### Crystals of four elements and their calculated density and maximum zone-centre phonon frequency without LO shift

The following table reports calculated values of the density and maximum zone-centre phonon frequency without LO shift for 10 crystals of four elements, obtained at the PBEsol level in VASP.

```
crystal     structure  density (g/cm³)  max. phonon at Γ, no LO shift (cm⁻¹)
Na2Li2SeO        R-3m             2.46                                429.72
Al2GaAsP2        P3m1             3.41                                432.08
K2CdHgCl6      P4/mmm             3.57                                255.38
CaYAsS         P4/mmm             4.23                                254.09
AlInCd2O5    P6_3/mmc             6.04                                696.16
LiZrAlPd        F-43m             6.15                                411.32
ZnInNO         Pmc2_1             6.33                                595.48
TiNb3CN3          R3m             7.62                                698.50
Hg5Te2Se2S        R3m             7.90                                239.17
PdPt2IrSi4         Pm            11.41                                423.40
```

Within this table, the maximum zone-centre phonon frequency without LO shift and the density show no clear relation to each other. Of the crystals in the table, PdPt2IrSi4 has the highest density, at 11.41 g/cm³, while Na2Li2SeO has the lowest, at 2.46 g/cm³. Na2Li2SeO and PdPt2IrSi4 have nearly the same maximum zone-centre phonon frequency without LO shift, 429.72 cm⁻¹ and 423.40 cm⁻¹, but clearly different densities, 2.46 g/cm³ and 11.41 g/cm³.